Calculated values of formation energies for crystals of space group P-6m2

For 16 crystals of space group P-6m2, the table gives the formation energies as we calculate them with PBE, using VASP. We take the mean atomic mass from the formula, not from the calculations.

```
crystal     mean atomic mass (u)  formation energy (eV/atom)
HfTi5N6                    41.82                      −1.621
TaNb5N6                    60.79                      −1.138
Ti4P2IBr                   57.53                      −0.745
Nb4AlGaC2                  61.54                      −0.589
La2Be3As4                  67.17                      −0.586
VMoB4                      31.69                      −0.542
NbReB4                     53.73                      −0.370
Al3Cu3Rh2                  59.68                      −0.362
SrAg4Au                   119.35                      −0.281
GaInNi2Cu2                 71.50                      −0.050
NiRu11                     97.54                       0.016
GeSn                       95.67                       0.044
In6BiSb                   127.46                       0.099
Sr2Cd5Co5                  86.00                       0.131
AgSn2Bi2Sb                147.50                       0.137
Hg3Ge3B2C2                 86.53                       1.016
```

Sorting the rows by formation energy shows that the mean atomic mass mostly grows along with it, so a higher formation energy tends to mean a higher mean atomic mass. VMoB4 and TaNb5N6 go against this tendency: VMoB4 has the higher formation energy (−0.542 eV/atom against −1.138 eV/atom), yet its mean atomic mass is lower, 31.69 u against 60.79 u. Hg3Ge3B2C2 has the highest formation energy in the table, 1.016 eV/atom, and HfTi5N6 has the lowest formation energy, −1.621 eV/atom.

Whether all of these crystals can be made lies outside what such calculations show, and some are known only on paper.